## Crystals that contain nitrogen: volume per atom and density

Listed below are 17 crystals that contain nitrogen with their volume per atom and density, as obtained from PBEsol calculations in VASP.

```
crystal            volume per atom (Å³)  density (g/cm³)
AlN (P4_2/mnm)                   10.891              3.1
BeSiN2 (Pca2_1)                   8.503              3.2
YSc6N7 (R-3m)                    11.616              4.7
Al2Ga4As5N (P3m1)                20.853              4.8
Sc5InN6 (P2/m)                   11.428              5.1
GaAs3N4 (P-4m2)                  13.624              5.3
YSc2InN4 (I-4m2)                 12.372              5.9
YGa2InN4 (P3m1)                  13.956              5.9
HfSiGeN4 (Pm)                    12.680              6.3
VCr4N5 (R-3m)                     8.439              6.5
Sc3BiN4 (C2/m)                   12.526              6.6
La2TiMoN4 (P-6m2)                12.555              7.9
VMoN2 (Imm2)                      9.162              7.9
TaNb3N4 (C2/c)                   10.434             10.3
HfNb2N3 (C2/m)                   10.821             10.4
TaVN (P3m1)                      11.828             11.5
Ta8CN7 (Pm)                      12.803             12.6
```

Within this set of crystals, the volume per atom cannot be inferred from the density, since no clear connection between the two is present. The density is calculated from the mean atomic mass in u divided by the volume per atom in Å³, multiplied by 1.6605 to convert to g/cm³. Of the crystals listed, 3 contain tantalum. Their mean density is 11.5 g/cm³, against 6.0 g/cm³ for the remaining entries.